Using SevenNet at the SevenNet-0 level, the elastic constant C12, elastic constant C33 and formation energy were worked out for 11 crystals of four elements, as the table shows.

| crystal | C12 (GPa) | C33 (GPa) | formation energy (eV/atom) |
|---|---|---|---|
| ZnAl3FeNi3 (P4mm) | 163.3 | 194.7 | -0.5025 |
| Ba4ZnCdSn2 (R-3m) | 15.6 | 35.4 | -0.5232 |
| Ti4CrFe2Ir (R3m) | 193.7 | 222.8 | -0.5390 |
| La2Co3AuSi4 (P-4m2) | 83.8 | 149.3 | -0.6788 |
| TiNbAl2Ru4 (P4/mmm) | 172.6 | 287.9 | -0.7131 |
| ZrHfIr6B (P4mm) | 172.5 | 355.9 | -0.7407 |
| TlAgGe2O6 (R-3) | 97.4 | 84.0 | -1.0918 |
| Ba2RuSnO6 (P4/mmm) | 89.3 | 231.2 | -1.9876 |
| Rb2Al2Bi2O7 (P-3m1) | 40.9 | 49.0 | -2.0627 |
| LaTiSeO2 (P4/mmm) | 180.1 | 193.2 | -2.3575 |
| DyY2ClO4 (P4/mmm) | 63.1 | 98.1 | -3.2798 |

The elastic constant C12 ranged from 15.6 GPa for Ba4ZnCdSn2 to 193.7 GPa for Ti4CrFe2Ir. Broadly, the crystals with the higher elastic constants C12 were also those with the higher elastic constants C33.

One exception was Ti4CrFe2Ir compared with ZrHfIr6B. Its elastic constant C12 was higher, at 193.7 GPa versus 172.5 GPa, but its elastic constant C33, at 222.8 GPa, was lower than the 355.9 GPa of ZrHfIr6B. Averaged over the 3 crystals that contain titanium, the elastic constant C12 came to 182.1 GPa. For the others it was 90.7 GPa.